The table lists mean nearest-neighbour distance, surface energy and ionisation energy for 13 films with (010) faces, calculated with PBEsol in VASP.

\begin{tabular}{lrrrrr}
\hline
crystal & crystal structure & film & mean nearest-neighbour distance (Å) & surface energy (J/m²) & ionisation energy (eV) \\
\hline
BiSb3Te4Se2(010) & Cm & 8.4 Å & 2.738 & 0.38 & 4.88 \\
Ga2InP3(010) & Imm2 & 11.8 Å & 2.368 & 0.83 & 5.28 \\
Sc2AlN3(010) & C2/c & 13.9 Å & 2.070 & 2.72 & 3.94 \\
La2MgTiO6(010) & P2\_1/c & 11.1 Å & 2.024 & 1.17 & 5.79 \\
Al2AsN(010) & Cm & 8.9 Å & 2.003 & 0.52 & 4.47 \\
KIO3(010) & P2\_1/m & 9.6 Å & 1.988 & 0.18 & 6.48 \\
AlIn2N3(010) & Imm2 & 5.1 Å & 1.965 & 1.74 & 4.75 \\
GaInN2(010) & Cm & 10.1 Å & 1.959 & 1.57 & 5.54 \\
MgZn3O4(010) & Amm2 & 7.8 Å & 1.888 & 2.80 & 5.94 \\
LaCN2Cl(010) & P2\_1/m & 4.0 Å & 1.779 & 0.47 & 6.49 \\
NbVO5(010) & Cm & 5.6 Å & 1.744 & 0.55 & 6.58 \\
MgV2O6(010) & C2/m & 5.2 Å & 1.722 & 0.42 & 7.66 \\
SiGeN2O(010) & Cm & 7.5 Å & 1.690 & 1.99 & 6.49 \\
\hline
\end{tabular}

Crystals whose mean nearest-neighbour distance is larger tend to have a lower ionisation energy. Compared with Al2AsN(010), Ga2InP3(010) has a larger mean nearest-neighbour distance (2.368 Å, 2.003 Å) and still a higher ionisation energy (5.28 eV, 4.47 eV).

With 7.66 eV, MgV2O6(010) tops the table in ionisation energy. At the bottom is Sc2AlN3(010), with 3.94 eV. Similar mean nearest-neighbour distance, different ionisation energy: Al2AsN(010) has 2.003 Å and 4.47 eV, KIO3(010) has 1.988 Å and 6.48 eV. Averaged over the 3 crystals that contain aluminium, the ionisation energy is 4.39 eV. For the rest it is 6.11 eV.